Densities of states near the Fermi level across a set of crystals that contain oxygen

In the following table, 7 crystals that contain oxygen are compared by their densities of states near the Fermi level. These values come from calculations with PBEsol in GPAW. The mean atomic mass does not come from the calculations, since it is fixed by the chemical formula.

| crystal | structure | DOS within 0.2 eV of the Fermi level (states/eV per atom) | mean atomic mass (u) |
|---|---|---|---|
| MgCu4O5 | I-4 | 0.941 | 35.85 |
| NiO | P4_2/mnm | 1.093 | 37.35 |
| TaMoO4 | Cmmm | 0.535 | 56.82 |
| Sr2IrO4 | I4/mmm | 0.520 | 61.64 |
| Mo2As2O | R-3m | 0.704 | 71.55 |
| SrCoTeO | Cmcm | 0.566 | 72.54 |
| InAuO2 | P3m1 | 0.401 | 85.95 |

The density of states near the Fermi level ranges from 0.401 states/eV per atom for InAuO2 up to 1.093 states/eV per atom for NiO. In most cases, a crystal with a higher density of states near the Fermi level has a lower mean atomic mass. Mo2As2O departs from this tendency: its density of states near the Fermi level is higher than that of TaMoO4 (0.704 states/eV per atom against 0.535 states/eV per atom), yet its mean atomic mass is higher (71.55 u against 56.82 u).